# Point defects in crystals that contain silver: distance to the site's neighbours and change in volume per atom

Calculated quantities: distance to the site's neighbours and change in volume per atom. Set: 18 point defects in crystals that contain silver. Method: r2SCAN. Program: VASP 6.6.1.

```
crystal      crystal structure                      defect  mean distance to neighbours (Å)  change in volume (%)
In5AgS8                  F-43m                      20% Zn                           2.5406                 -3.64
AlCd2AgTe4                Amm2                      25% Fe                           2.6719                 -2.60
AgAuTe4                   P2/c                    12.5% Se                           2.8479                 -2.38
MgAgSb            half-Heusler  Ge-doped, cell of 24 atoms                           2.7086                 -2.10
AgPt                      R-3m                    12.5% Li                           2.7986                 -1.62
Ag5Pb2O6                 P-31m   N-doped, cell of 26 atoms                           2.1640                 -0.92
Ag                         fcc  Ir-doped, cell of 27 atoms                           2.8698                 -0.85
Al5AgWMo                P4/mmm  Mg-doped, cell of 32 atoms                           2.7540                 -0.28
TlAgTe                    Pnma                    12.5% Cd                           3.5598                  0.15
Ag3Au3Sn2                P-6m2  Sb-doped, cell of 24 atoms                           3.0333                  0.51
Ag3Sb                     Pmm2                    8.33% Mg                           3.0293                  0.68
Mg4CdAg5                P4/mmm                    12.5% In                           2.8978                  0.99
BaAgAs                P6_3/mmc  Cd-doped, cell of 24 atoms                           2.6959                  1.23
In2Ag9Au                P4/mmm  Pb-doped, cell of 24 atoms                           3.0139                  1.56
CdAg2GeTe4               I-42m  Sb-doped, cell of 32 atoms                           2.8674                  1.91
MnAgPO4                    P-1  Sn-doped, cell of 28 atoms                           1.9982                  2.58
Ga3AgAs2Se2              P-4m2  Pb-doped, cell of 32 atoms                           2.7700                  2.63
AlAgO2                    R-3m  Pb-doped, cell of 28 atoms                           2.2187                  7.21
```

The values of change in volume per atom and distance to the site's neighbours in the table are not related in a clear way.